The following table gives the formation energy and volume per atom for 11 crystals that contain terbium. These values come from PBE calculations carried out in VASP. The mean atomic mass is not a calculated result but follows directly from the chemical formula.

```
crystal       structure  formation energy (eV/atom)  volume per atom (Å³)  mean atomic mass (u)
Tb2MnCo11P7          Pm                       -0.79                  12.1                  58.9
PrTbFe2Si4         Immm                       -0.47                  17.3                  65.5
TbCo2P2          P4/nmm                       -1.02                  13.9                  67.7
Tb2Zn4Ga5Ni3       Cmcm                       -0.45                  15.9                  78.9
TbNiSi             Pnma                       -0.80                  17.2                  81.9
TbFeGe            P-6m2                       -0.42                  19.2                  95.8
Sm2TbMn2Ge3        Cmcm                       -0.60                  21.2                  98.4
NdTbCd8Ni2         Cmmm                       -0.21                  21.7                 110.0
TbDyNi2Sb2     P6_3/mmc                       -0.82                  21.1                 113.7
Tb3VCd5             R-3                       -0.14                  24.3                 121.1
Tb11In9Ni4         Cmmm                       -0.53                  24.0                 125.7
```

A larger volume per atom is, in most cases, accompanied by a higher mean atomic mass. Compared with Tb2Zn4Ga5Ni3, PrTbFe2Si4 has a larger volume per atom (17.3 Å³ against 15.9 Å³) but a lower mean atomic mass (65.5 u against 78.9 u), contrary to the trend.